## Table of maximum atomic spin moment, maximum gap near the Fermi level, change in volume per atom and substitution energy for yttrium-doped crystals

The table lists the maximum atomic spin moment, maximum gap near the Fermi level, change in volume per atom and substitution energy of 8 yttrium-doped crystals. All values were calculated with r2SCAN in the unnamed plane-wave code.

\begin{tabular}{lrrrrrr}
\hline
crystal & crystal structure & defect & max. spin moment of an atom (μB) & max. gap near the Fermi level (eV) & change in volume (\%) & substitution energy (eV) \\
\hline
SrO2 & Cmcm & Y-doped, cell of 36 atoms & 0.492 & 1.555 & -1.55 & -1.927 \\
ZrHf3O8 & P-42m & Y-doped, cell of 48 atoms & 0.044 & 4.858 & 0.96 & 2.591 \\
Zr3HfO8 & I-42m & Y-doped, cell of 48 atoms & 0.060 & 4.650 & 1.02 & 2.580 \\
Zr2HfTiO8 & C222 & Y-doped, cell of 36 atoms & 0.592 & 2.800 & 1.72 & 2.763 \\
BaZrO3 & I4/mcm & Y-doped, cell of 40 atoms & 0.070 & 3.841 & 1.74 & 3.251 \\
Hf3TiO8 & P-43m & Y-doped, cell of 48 atoms & 0.046 & 3.895 & 1.82 & 2.360 \\
ZrO2 & Pca2\_1 & Y-doped, cell of 24 atoms & 0.413 & 3.899 & 2.58 & 2.388 \\
LiNbO3 & R3c & Y-doped, cell of 40 atoms & 0.741 & 2.537 & 3.16 & 3.782 \\
\hline
\end{tabular}

Y-doped ZrHf3O8 has the largest maximum gap near the Fermi level in the table, 4.858 eV. Y-doped SrO2 has the smallest maximum gap near the Fermi level, 1.555 eV. In most cases a larger maximum atomic spin moment goes with a smaller maximum gap near the Fermi level. This is a tendency, not a law. Compare Y-doped Zr3HfO8 and Y-doped Hf3TiO8. The maximum atomic spin moment of Y-doped Zr3HfO8 is larger: 0.060 μB against 0.046 μB. But its maximum gap near the Fermi level is larger: 4.650 eV against 3.895 eV. The mean maximum gap near the Fermi level is 4.010 eV for the 5 crystals that contain zirconium, and 2.662 eV for the rest. Defect energies here are for neutral defects. Atoms are exchanged with the pure elements.